What follows are 16 crystals that contain oxygen with their minimum direct gap, density and volume per atom. Every value comes from our own PBE+D3 calculations in GPAW 26.7.0.

```
crystal           minimum direct gap (eV)  density (g/cm³)  volume per atom (Å³)
Cu2O (R-3m)                         1.044             3.96                  20.0
CsAgO (Cmcm)                        1.463             4.62                  30.8
CsAuO (Cmcm)                        1.733             6.08                  31.5
SrCeO3 (P3m1)                       1.924             5.94                  15.4
Na2HgO2 (I4/mmm)                    1.939             5.88                  15.7
K2HgO2 (I4/mmm)                     2.212             4.72                  21.9
Cs2HgO2 (I4/mmm)                    2.225             5.62                  29.5
Mg3ZnO4 (Cmmm)                      3.408             4.42                   9.5
Mg3ZnO4 (Pm-3m)                     3.422             4.41                   9.5
SrO (rock salt)                     3.453             5.00                  17.2
Mg3ZnO4 (Pmmm)                      3.482             4.42                   9.5
Mg3ZnO4 (P4/mmm)                    3.546             4.41                   9.5
SiO2 (rutile)                       5.007             4.13                   8.1
SiO2 (P6_222)                       5.679             2.36                  14.1
SiO2 (C2/c)                         5.720             2.32                  14.3
SiP2O7 (P6_3/m)                     5.750             2.82                  11.9
```

The volume per atom ranges from 8.1 Å³ for SiO2 (rutile) up to 31.5 Å³ for CsAuO. The minimum direct gap and the volume per atom mostly move in opposite directions here, with a few crystals out of step. Take SiO2 (C2/c) (minimum direct gap 5.720 eV, volume per atom 14.3 Å³) and Mg3ZnO4 (Cmmm) (minimum direct gap 3.408 eV, volume per atom 9.5 Å³). The first has the larger minimum direct gap, but its volume per atom is larger, which goes against the trend.